# Density of states near the Fermi level and maximum shift of a host atom in a set of point defects in crystals that contain gallium

For 10 point defects in crystals that contain gallium, the density of states near the Fermi level and maximum shift of a host atom given below were calculated with PBEsol using VASP 6.6.1.

```
crystal,crystal structure,defect,DOS within 0.4 eV of the Fermi level (states/eV per atom),max. shift of a host atom (Å)
GaRu3,P6_3/mmc,"Ga vacancy, cell of 23 atoms",1.281,0.11
Ti4Al3Ga,Cmmm,"Al vacancy (next to 2 Al, 2 Ga and 8 Ti), cell of 31 atoms",0.888,0.03
Ti2GaC,P6_3/mmc,"Ti-on-Ga antisite, cell of 32 atoms",0.501,0.06
Ca2GaSn,Amm2,"Ga-on-Sn antisite, cell of 28 atoms",0.447,0.12
AlGaAu,I-4m2,"Au-on-Ga antisite, +4.5% biaxial strain in the (001) plane, cell of 24 atoms",0.324,0.11
Ga3Sb2P,P3m1,"P vacancy, cell of 23 atoms",0.269,1.99
GaBi,zinc blende,"Bi interstitial, cell of 33 atoms",0.168,2.38
AlGaAsN,R3m,"As vacancy, cell of 27 atoms",0.137,0.48
GaInBAs3,P3m1,"As vacancy (next to 3 B and 1 In), cell of 23 atoms",0.127,1.14
SrGa2H2,P-3m1,"Ga vacancy, cell of 39 atoms",0.101,0.45
```

Of all entries, the Bi interstitial in GaBi has the largest maximum shift of a host atom (2.38 Å) and the Al vacancy in Ti4Al3Ga has the smallest (0.03 Å). Comparing any two crystals, the one with the higher density of states near the Fermi level usually has the smaller maximum shift of a host atom. The tendency does not hold for the P vacancy in Ga3Sb2P and the Ga vacancy in SrGa2H2. Although the P vacancy in Ga3Sb2P has the higher density of states near the Fermi level, 0.269 states/eV per atom compared with 0.101 states/eV per atom, its maximum shift of a host atom of 1.99 Å is larger than the 0.45 Å of the Ga vacancy in SrGa2H2.